# Density and mean nearest-neighbour distance for a set of crystals of space group Fm-3m

For each of 17 crystals of space group Fm-3m, the table gives density and mean nearest-neighbour distance. Values are results of PBE calculations carried out with GPAW 26.7.0.

```
crystal    density (g/cm³)  mean nearest-neighbour distance (Å)
Ba2MgTeO6              6.3                                2.165
V2CdO6                 4.9                                1.959
Ca6SbAsN2              3.4                                2.612
TlPb3                 10.8                                3.451
Sr2TiNbO6              5.3                                2.162
Li3Mg                  0.9                                2.976
Sr2TiGeO6              5.5                                2.095
Ni3Pd                  9.6                                2.514
Rb2TiCl6               2.7                                2.642
NaSr2LiH6              2.8                                2.079
Li2GaInI6              3.8                                3.219
CsLiTa2O6              7.4                                2.199
Na2ZnHgH6              4.6                                2.019
TiTa3                 13.6                                2.859
Na2NiF6                3.2                                2.005
BaSrGe6                5.7                                3.232
Li6MnCl8               2.3                                2.559
```

At the upper end of the density range is TiTa3 with 13.6 g/cm³. At the lower end is Li3Mg with 0.9 g/cm³. No clear dependence of the density on the mean nearest-neighbour distance can be read from the table. The mean nearest-neighbour distance of Ni3Pd (2.514 Å) is close to that of Li6MnCl8 (2.559 Å), while their densities differ markedly: 9.6 g/cm³ against 2.3 g/cm³.